Table of distance to the site's neighbours, substitution energy and change in volume per atom for gallium-doped crystals

For 15 gallium-doped crystals the calculated distance to the site's neighbours, substitution energy and change in volume per atom are given below. The calculations used LDA and were run in CP2K.

```
crystal   crystal structure                                                                defect  mean distance to neighbours (Å)  substitution energy (eV)  change in volume (%)
MgHgS2                  R3m  Ga-doped, +1.5% biaxial strain in the (0001) plane, cell of 28 atoms                            2.308                     -0.57                -0.713
SiSn2C                P-4m2                                            Ga-doped, cell of 32 atoms                            2.244                     -0.23                -1.503
GeBi2Te4               R-3m                                            Ga-doped, cell of 28 atoms                            2.957                     -0.15                -0.659
SiGe3Sn2               P3m1                                            Ga-doped, cell of 24 atoms                            2.407                     -0.13                -1.945
GeSn            zinc blende                                            Ga-doped, cell of 32 atoms                            2.445                     -0.03                -1.408
TiSnSe4                P2/m                                            Ga-doped, cell of 24 atoms                            2.586                      0.08                -1.865
CdSnP2                I-42d                                            Ga-doped, cell of 32 atoms                            2.379                      0.15                -0.593
Al2SbAs                C222                                            Ga-doped, cell of 24 atoms                            2.540                      0.24                -0.083
Si5Ge3                 P3m1                                            Ga-doped, cell of 32 atoms                            2.384                      0.25                 0.305
ZnSiAsP                  Cc                                            Ga-doped, cell of 32 atoms                            2.365                      0.39                 0.592
Sn2SeS3                P3m1    Ga-doped, +1% biaxial strain in the (0001) plane, cell of 24 atoms                            2.510                      0.42                -3.428
SiGe                  I-4m2                                            Ga-doped, cell of 30 atoms                            2.389                      0.43                 0.482
MgCdS2                 R-3m                                            Ga-doped, cell of 28 atoms                            2.580                      0.43                -0.816
ZnInAsSe                R3m                                            Ga-doped, cell of 28 atoms                            2.572                      0.91                 1.339
TiO2               P4_2/mnm   Ga-doped, +1.2% biaxial strain in the (001) plane, cell of 24 atoms                            1.992                      5.77                 0.201
```

There is no clear link between change in volume per atom and distance to the site's neighbours in this set. Ga-doped GeBi2Te4 has the largest distance to the site's neighbours here, at 2.957 Å, and Ga-doped TiO2 the smallest, at 1.992 Å. All defects are taken as neutral. Their energies refer to atoms exchanged with the pure elements.